The table below lists the density, mean nearest-neighbour distance and maximum atomic spin moment of 13 crystals of four elements, all of which were calculated with HISS in the unnamed plane-wave code.

| crystal | density (g/cm³) | mean nearest-neighbour distance (Å) | max. spin moment of an atom (μB) |
|---|---|---|---|
| FeAg2GeSe4 (Pmn2_1) | 5.448 | 2.44 | 3.6 |
| KMnAgCl6 (P312) | 2.661 | 2.43 | 3.4 |
| Gd4BiSbO4 (P4/mmm) | 8.260 | 2.51 | 6.9 |
| FeCoRuGe (R-3m) | 9.531 | 2.53 | 3.5 |
| KLiMnCl6 (P312) | 2.184 | 2.40 | 3.3 |
| AlFeAu2O4 (R-3m) | 9.630 | 2.00 | 4.2 |
| Ba2SrRuO6 (R-3) | 6.091 | 2.11 | 1.3 |
| Ba2TaFeO6 (Fm-3m) | 7.680 | 2.17 | 4.3 |
| BaSrCo4O6 (C2/m) | 5.561 | 1.99 | 0.9 |
| MnCd2Re5Ge4 (Cmmm) | 11.669 | 2.59 | 4.3 |
| KNaMnCl6 (P312) | 2.107 | 2.43 | 3.3 |
| Gd4BiSbC4 (P4/mmm) | 8.128 | 2.61 | 7.0 |
| Mg2ZnNiO4 (Pm) | 4.210 | 1.96 | 1.7 |

At 7.0 μB, the maximum atomic spin moment of Gd4BiSbC4 is the largest in the table, whereas BaSrCo4O6 has the smallest maximum atomic spin moment, with 0.9 μB. Crystals with a larger maximum atomic spin moment tend to have a larger mean nearest-neighbour distance as well, although this is a general tendency and not a strict rule. One exception can be seen when comparing AlFeAu2O4 with KNaMnCl6. Although AlFeAu2O4 has the larger maximum atomic spin moment (4.2 μB against 3.3 μB), its mean nearest-neighbour distance of 2.00 Å is smaller than that of KNaMnCl6, which is 2.43 Å. The crystals Ba2TaFeO6 and FeCoRuGe break the pattern as well, since Ba2TaFeO6 combines the larger maximum atomic spin moment of the two (4.3 μB vs. 3.5 μB) with a smaller mean nearest-neighbour distance (2.17 Å vs. 2.53 Å).